# Single layers: calculated ionisation energy and band gap

Calculations with r2SCAN+rVV10 in VASP provided the ionisation energy and band gap of 9 single layers, which are listed in the table below. The structures were taken from an earlier relaxation with PBE+D3(BJ).

| crystal | ionisation energy (eV) | band gap (eV) |
|---|---|---|
| MnBi2Te4 | 4.97 | 1.01 |
| CdF2 | 9.26 | 4.50 |
| Al2SeS | 6.31 | 2.37 |
| AlHO2 | 6.02 | 5.01 |
| Sc2Te3 | 5.53 | 0.70 |
| SnS2 | 7.08 | 1.87 |
| Bi2Se3 | 6.21 | 1.25 |
| CrGeTe3 | 5.04 | 0.50 |
| InTe | 5.74 | 1.99 |

In general, a higher ionisation energy goes with a larger band gap, although the trend is not strict. The comparison of SnS2 with AlHO2 departs from the trend: the ionisation energy is 7.08 eV for SnS2 and 6.02 eV for AlHO2, but the band gap is 1.87 eV and 5.01 eV, so SnS2 has the smaller value. Of all entries, CdF2 shows the highest ionisation energy and MnBi2Te4 the lowest, with values of 9.26 eV and 4.97 eV.